# Computed band gap and density for a set of crystals of space group C2/m

For 9 crystals of space group C2/m, we report the band gap and density as obtained from calculations with AM05, run in SIESTA. The mean atomic mass listed here follows from the formula and is therefore independent of the calculations.

| crystal | mean atomic mass (u) | band gap (eV) | density (g/cm³) |
|---|---|---|---|
| Ag2Au3Sn | 154 | 0.0 | 14.38 |
| Ta2Nb3N5 | 71 | 0.0 | 11.19 |
| Hf5As5O2 | 108 | 0.0 | 10.69 |
| GaInN2 | 53 | 0.2 | 7.87 |
| NbAs2 | 81 | 0.0 | 7.53 |
| Ga2O3 | 37 | 2.0 | 5.79 |
| In2Si2O7 | 36 | 2.6 | 4.93 |
| NaFeO2 | 28 | 0.0 | 4.37 |
| Si7Ge | 34 | 0.0 | 2.53 |

Of all entries, Ag2Au3Sn has the highest density, at 14.38 g/cm³, while Si7Ge has the lowest density, at 2.53 g/cm³. In general, the mean atomic mass follows the density: where the density is higher, the mean atomic mass is usually higher too. One departure from this trend is Ta2Nb3N5: its density of 11.19 g/cm³ is higher than that of Hf5As5O2 (10.69 g/cm³), yet its mean atomic mass, 71 u, is lower than the 108 u of Hf5As5O2. The lower density of Hf5As5O2 despite its heavier atoms comes down to the space they occupy. Each atom of Hf5As5O2 has 16.82 Å³ of volume, compared with 10.54 Å³ for Ta2Nb3N5, and because density is mean atomic mass over volume per atom, the extra room outweighs the extra mass.